The table lists longitudinal speed of sound, formation energy, Young's modulus and Debye temperature for 12 crystals that contain arsenic. All values were calculated with PET-OMAD-S in UPET 0.3.1.

| crystal | structure | longitudinal speed of sound (km/s) | formation energy (eV/atom) | Young's modulus (GPa) | elastic Debye temperature (K) |
|---|---|---|---|---|---|
| AlIn2As3 | P-3m1 | 4.11 | -0.1055 | 75 | 255.43 |
| Ga3In2AsN6 | P3m1 | 5.69 | -0.0696 | 122 | 380.56 |
| In5As2P3 | R3m | 4.37 | -0.1953 | 73 | 261.14 |
| AlGa2In3As6 | P31m | 4.34 | -0.2452 | 76 | 267.66 |
| Ba2Mg4BiAs3 | Cm | 4.08 | -0.8428 | 69 | 263.04 |
| Al6Ga4In2As3P9 | P1 | 5.77 | -0.4109 | 98 | 379.43 |
| Al2GaSbAs2 | Cm | 4.88 | -0.2785 | 86 | 316.39 |
| Al8Bi2Sb3As3 | Fmm2 | 4.41 | -0.1455 | 71 | 269.98 |
| ZnSiSbAs | I2_12_12_1 | 4.65 | -0.0342 | 88 | 302.20 |
| PtAsN | P2_13 | 5.40 | 0.0047 | 278 | 424.73 |
| In2AgAsSe2 | I-4m2 | 3.62 | -0.3030 | 47 | 192.42 |
| In4SbAs2P | R3m | 3.91 | -0.1417 | 61 | 224.97 |

For the Young's modulus, In2AgAsSe2 marks the low end of the table and PtAsN the high end. As a tendency, a higher Debye temperature goes with a higher Young's modulus. The tendency does not hold for Ba2Mg4BiAs3 and AlIn2As3. Ba2Mg4BiAs3 has a higher Debye temperature (263.04 K vs. 255.43 K). Its Young's modulus is nonetheless lower (69 GPa vs. 75 GPa).